### The Poisson's ratio, minimum optical phonon frequency, Young's modulus and elastic constant C13 of crystals of space group P3m1

With PBEsol in SIESTA, the Poisson's ratio, minimum optical phonon frequency, Young's modulus and elastic constant C13 were calculated for 10 crystals of space group P3m1. The results are listed in the table.

| crystal | Poisson's ratio | min. optical phonon at Γ (cm⁻¹) | Young's modulus (GPa) | C13 (GPa) |
|---|---|---|---|---|
| Hg2SeS | 0.4148 | 14.4 | 29.30 | 45.30 |
| ScAgS2 | 0.4186 | 65.5 | 41.03 | 69.87 |
| InCuSeS | 0.3733 | 35.8 | 46.76 | 43.16 |
| MgSnPbTe3 | 0.2718 | 53.1 | 63.03 | 35.04 |
| TiAlAg | 0.3630 | 51.2 | 94.17 | 66.81 |
| YGaN2 | 0.3668 | 120.2 | 102.31 | 106.51 |
| Al3As2P | 0.2684 | 66.6 | 105.80 | 39.90 |
| AlCuAg | 0.3521 | 82.5 | 113.45 | 79.95 |
| MgSnN2 | 0.2974 | 121.8 | 136.39 | 65.21 |
| TiNb2MoN4 | 0.2365 | 140.2 | 528.43 | 180.23 |

At the top of the range in Poisson's ratio stands ScAgS2, with 0.4186. At the bottom stands TiNb2MoN4, with 0.2365. When the crystals are compared, a higher Poisson's ratio is usually matched by a lower Young's modulus. Against this tendency, the Young's modulus of YGaN2 (102.31 GPa) is higher than that of MgSnPbTe3 (63.03 GPa), although YGaN2 has a higher Poisson's ratio (0.3668 against 0.2718). The same kind of deviation is also seen when MgSnN2 is compared with Al3As2P. A higher Poisson's ratio is computed for MgSnN2 (0.2974 against 0.2684). Even so, a higher Young's modulus is computed for MgSnN2 (136.39 GPa) than for Al3As2P (105.80 GPa). If only the 3 crystals that contain sulfur are taken, the mean Poisson's ratio is 0.4022. For the others, the mean is 0.3080.